Crystals of space group P3m1: formation energy and density of states near the Fermi level

For 20 crystals of space group P3m1, the table gives formation energy and density of states near the Fermi level. The values come from vdW-DF-cx calculations that I run in SIESTA. The column with the mean atomic mass needs no calculation beyond the formula.

| crystal | mean atomic mass (u) | formation energy (eV/atom) | DOS within 0.2 eV of the Fermi level (states/eV per atom) |
|---|---|---|---|
| Al3PN2 | 23.32 | −1.003 | 0.12 |
| TiMo3CN3 | 48.72 | −1.029 | 0.31 |
| MgCuSeS | 49.72 | −0.690 | 0.57 |
| AlGaSbN | 58.12 | −0.197 | 0.26 |
| ScInGeS | 66.12 | −0.752 | 0.23 |
| Cu2SnPbS5 | 68.14 | −0.344 | 0.67 |
| Mo3Ge2Sn2C3 | 70.66 | 0.493 | 0.52 |
| Ag2SnPbS5 | 77.99 | −0.325 | 0.58 |
| SrCd2SbP | 93.03 | −0.552 | 0.03 |
| GeSn4C | 93.25 | 0.524 | 0.25 |
| Mo3Sn2Pb2C3 | 97.57 | 0.480 | 0.49 |
| Au2SnPbS5 | 97.79 | −0.253 | 0.53 |
| Ga2In2BiAs3 | 100.35 | −0.097 | 0.10 |
| NbWTe3S | 115.27 | −0.381 | 0.74 |
| TaMo2Te4Se2 | 115.69 | −0.422 | 0.48 |
| Pt3Te2Se4 | 128.48 | −0.286 | 0.35 |
| TaWSi | 130.96 | 0.205 | 0.56 |
| Ga2InBi2Sb | 132.33 | 0.011 | 0.07 |
| In2Ag3Au3Sn | 140.32 | 0.081 | 0.34 |
| GePb4C | 152.24 | 0.579 | 0.42 |

NbWTe3S has the highest density of states near the Fermi level in the table, 0.74 states/eV per atom, and SrCd2SbP the lowest, 0.03 states/eV per atom. Here the density of states near the Fermi level and the formation energy seem unrelated, at least in any way the table makes clear.

Averaged over the crystals that contain antimony, 3 in all, the density of states near the Fermi level is 0.12 states/eV per atom. For the rest it is 0.43 states/eV per atom. With one element going down a group (Cu2SnPbS5 0.67 states/eV per atom, Ag2SnPbS5 0.58 states/eV per atom, Au2SnPbS5 0.53 states/eV per atom), the density of states near the Fermi level falls step by step.

This kind of calculation leaves open whether each of these crystals can be made, and a few of them exist only on paper.